# Minimum direct gaps in a set of crystals of space group I-4m2

Here we look at 15 crystals of space group I-4m2. Their minimum direct gaps were calculated with r2SCAN+rVV10 in VASP 6.6.1 and are given in the table. The crystal structures had been relaxed with PBEsol before these calculations. We list the mean atomic mass for reference. It is worked out from the formula, not from the calculations.

| crystal | mean atomic mass (u) | minimum direct gap (eV) |
|---|---|---|
| ZrHfC2O8 | 35 | 5.2 |
| Mg5TeS4 | 38 | 2.5 |
| ZrSO | 46 | 1.1 |
| RbGaH4 | 27 | 4.3 |
| MgCd2S3 | 58 | 2.2 |
| ScTaO4 | 48 | 3.5 |
| RbInH4 | 34 | 3.8 |
| Ga5SbAs2P2 | 68 | 0.9 |
| Si4Ge5Sn | 59 | 0.4 |
| In5SbAs2P2 | 91 | 0.2 |
| Sc2GeTe2Se2 | 82 | 0.5 |
| Cd2PbS3 | 88 | 1.6 |
| Al5SbAs2P2 | 47 | 1.4 |
| NbInO4 | 45 | 2.8 |
| LuTaO4 | 70 | 3.5 |

The minimum direct gap spans from 0.2 eV for In5SbAs2P2 to 5.2 eV for ZrHfC2O8. Crystals with a larger minimum direct gap mostly have a lower mean atomic mass. LuTaO4 and ZrSO go against this. Although LuTaO4 has the larger minimum direct gap of the two, 3.5 eV against 1.1 eV, its mean atomic mass is higher, 70 u against 46 u. The series Al5SbAs2P2 1.4 eV, Ga5SbAs2P2 0.9 eV, In5SbAs2P2 0.2 eV swaps one element for the next one down its group, and each step lowers the minimum direct gap.